## Calculated values of electron affinity, ionisation energy and band gap for films with (010) faces that contain oxygen

The table below lists the electron affinity, ionisation energy and band gap of 9 films with (010) faces that contain oxygen. All values were calculated with PBE0@PBE in GPAW 26.7.0. The crystal structures had been relaxed beforehand with a different method, PBEsol.

```
crystal       crystal structure    film  electron affinity (eV)  ionisation energy (eV)  band gap (eV)
MgCd3O4(010)               Amm2  13.0 Å                     4.8                     7.1          2.279
Ta2O5(010)                 Pmmn  19.5 Å                     3.7                     7.2          3.535
SiGeN2O(010)                 Cc   5.6 Å                     3.4                     7.6          4.190
MgZn2O3(010)               Imm2  19.4 Å                     4.1                     8.1          4.019
Mg2SnO4(010)               Pbam  14.7 Å                     3.0                     8.4          5.421
ZrHfO4(010)                  Pc  10.1 Å                     2.6                     8.6          6.005
TaAlO4(010)                Pbcn  16.9 Å                     2.8                     8.7          5.955
AlHO2(010)                 Pnma   5.7 Å                     2.0                     9.0          6.948
HfSiO4(010)                Cmmm   6.5 Å                     4.4                     9.0          4.673
```

The band gap ranges from 2.279 eV for MgCd3O4(010) to 6.948 eV for AlHO2(010). Where the electron affinity is larger, the band gap is usually smaller. One exception is HfSiO4(010). Its electron affinity of 4.4 eV exceeds the 3.7 eV of Ta2O5(010), but its band gap (4.673 eV) is larger than that of Ta2O5(010) (3.535 eV).